Calculations with PBEsol in the unnamed plane-wave code give the volume per atom and density shown here. The set holds 11 crystals of space group I4mm.

| crystal | volume per atom (Å³) | density (g/cm³) |
|---|---|---|
| Na2SiI5Br | 38.04 | 3.82 |
| TaVO5 | 16.91 | 4.37 |
| LaBC | 17.97 | 4.98 |
| ZrTiCu | 16.73 | 6.70 |
| Zr4Ti4Cu3Ag | 17.25 | 6.86 |
| LaZnNi2Si | 16.36 | 7.10 |
| TiVCd | 16.25 | 7.19 |
| Al3InCo2Ni2 | 12.36 | 7.24 |
| ThCoSi3 | 16.03 | 7.77 |
| CdIrSi3 | 16.20 | 7.97 |
| HfTiPb2O6 | 13.17 | 9.29 |

Look at density and volume per atom side by side. A higher density usually comes with a smaller volume per atom. CdIrSi3 goes against this. Its density is higher than that of Al3InCo2Ni2, 7.97 g/cm³ against 7.24 g/cm³. Yet its volume per atom is larger: 16.20 Å³ against 12.36 Å³. Although CdIrSi3 has the larger volume per atom, it is denser than Al3InCo2Ni2. The reason lies in the masses. Atoms in CdIrSi3 weigh 77.78 u on average, those in Al3InCo2Ni2 only 53.88 u. Dividing mean atomic mass by volume per atom gives the density.